# Calculated band gap and formation energy for crystals of space group Cmcm that contain sulfur

For 9 crystals of space group Cmcm that contain sulfur, the table gives band gap and formation energy. Everything in it was computed with PBEsol in GPAW. The mean atomic mass isn't a calculated result. It follows directly from the formula.

| crystal | mean atomic mass (u) | band gap (eV) | formation energy (eV/atom) |
|---|---|---|---|
| MgSO4 | 20.06 | 5.71 | −2.034 |
| SrLuCuS3 | 70.39 | 1.15 | −1.734 |
| CsY2CuS4 | 62.81 | 0.94 | −1.721 |
| RbCuS2 | 53.28 | 0.84 | −0.568 |
| KCuS2 | 41.69 | 0.74 | −0.559 |
| WS3 | 70.00 | 0.00 | −0.056 |
| BaFe2S3 | 57.53 | 0.00 | −1.073 |
| SnS | 75.38 | 0.00 | −0.498 |
| BaCu2S3 | 60.10 | 0.00 | −0.829 |

There is a general tendency for the formation energy to be lower where the band gap is larger, with some exceptions. KCuS2 doesn't fit that tendency. Its band gap is larger than that of BaFe2S3 (0.74 eV against 0.00 eV), yet its formation energy is higher (−0.559 eV/atom against −1.073 eV/atom). The formation energy ranges from −2.034 eV/atom for MgSO4 up to −0.056 eV/atom for WS3.

PBEsol band gaps are typically on the small side compared with measurements.